**Calculated bulk modulus, shear modulus and maximum zone-centre phonon frequency without LO shift of crystals that contain indium**

The following table collects calculated values of the bulk modulus, shear modulus and maximum zone-centre phonon frequency without LO shift for 11 crystals that contain indium. Each value was obtained with PET-OMat-S+D3(BJ), as implemented in UPET 0.3.1.

| crystal | bulk modulus (GPa) | shear modulus (GPa) | max. phonon at Γ, no LO shift (cm⁻¹) |
|---|---|---|---|
| In6As5N (P31m) | 59.83 | 25.4 | 467.8 |
| Ga4In4Se5S3 (P3m1) | 29.75 | 16.4 | 303.1 |
| Ga4In3Sb7 (R3m) | 43.40 | 21.0 | 213.1 |
| AlGa4In2N7 (Imm2) | 161.58 | 86.7 | 706.9 |
| AlInBN3 (P2_1) | 214.72 | 128.9 | 898.0 |
| GaIn5P6 (Pm) | 66.59 | 32.3 | 347.7 |
| In3As2P (P6_3mc) | 55.54 | 26.2 | 312.4 |
| InBAsP (R3m) | 76.92 | 43.6 | 707.8 |
| Sc2AlInN4 (P4/mmm) | 190.15 | 136.2 | 753.7 |
| In6Te4Se3S2 (Cm) | 32.33 | 13.0 | 329.9 |
| ScInSe3 (P3m1) | 37.40 | 16.8 | 265.0 |

Crystals with a higher bulk modulus tend to have a higher maximum zone-centre phonon frequency without LO shift as well. The tendency does not hold for Ga4In3Sb7 and Ga4In4Se5S3: Ga4In3Sb7 has the higher bulk modulus, 43.40 GPa against 29.75 GPa, but a lower maximum zone-centre phonon frequency without LO shift, 213.1 cm⁻¹ against 303.1 cm⁻¹. The mean maximum zone-centre phonon frequency without LO shift is 786.2 cm⁻¹ for the 3 crystals that contain aluminium. It is 368.3 cm⁻¹ for all other crystals in the table.